Calculated energy above the bulk, mean nearest-neighbour distance and band gap for sheets that contain gallium

We calculated the energy above the bulk, mean nearest-neighbour distance and band gap of 15 sheets that contain gallium with PBE+D3(BJ) in the unnamed code, and the table collects the results.

| crystal | form | energy above the bulk (J/m²) | mean nearest-neighbour distance (Å) | band gap (eV) |
|---|---|---|---|---|
| TaGaTe4 | 2 layers | 0.6 | 2.775 | 0.00 |
| GaSb3Te2Se4 | single layer | 0.5 | 2.776 | 0.28 |
| GaInSe3 | 2 layers | 0.4 | 2.507 | 0.00 |
| Li3AlGa2S6 | single layer | 0.3 | 2.328 | 2.75 |
| GaTlTeS | 2 layers | 0.3 | 2.605 | 0.00 |
| GaInSeS | 2 layers | 0.3 | 2.507 | 1.20 |
| AlGa2In3Se3S3 | 2 layers | 0.3 | 2.491 | 1.18 |
| GaInS2 | 2 layers | 0.3 | 2.443 | 1.42 |
| GaInTe2 | 3 layers | 0.3 | 2.696 | 0.53 |
| GaIn3Se4 | 2 layers | 0.3 | 2.587 | 1.03 |
| Ga6TeSe3S2 | 2 layers | 0.3 | 2.440 | 1.44 |
| Ga3InSe4 | single layer | 0.3 | 2.491 | 1.82 |
| GaSe | single layer | 0.3 | 2.461 | 2.05 |
| Ga3SeS2 | single layer | 0.3 | 2.369 | 2.21 |
| Al2GaInTeSe3 | single layer | 0.3 | 2.498 | 1.85 |

GaInSe3 and Ga3InSe4 show that a similar mean nearest-neighbour distance need not mean a similar band gap. The mean nearest-neighbour distances are 2.507 Å and 2.491 Å, the band gaps 0.00 eV and 1.82 eV. A larger mean nearest-neighbour distance tends to go with a smaller band gap in this table. The tendency does not hold for GaInTe2 and GaInSe3. Although GaInTe2 has the larger mean nearest-neighbour distance, 2.696 Å compared with 2.507 Å, its band gap of 0.53 eV is larger than the 0.00 eV of GaInSe3. Of the crystals listed, 3 contain aluminium. Their mean band gap is 1.93 eV, compared with 1.00 eV for the others.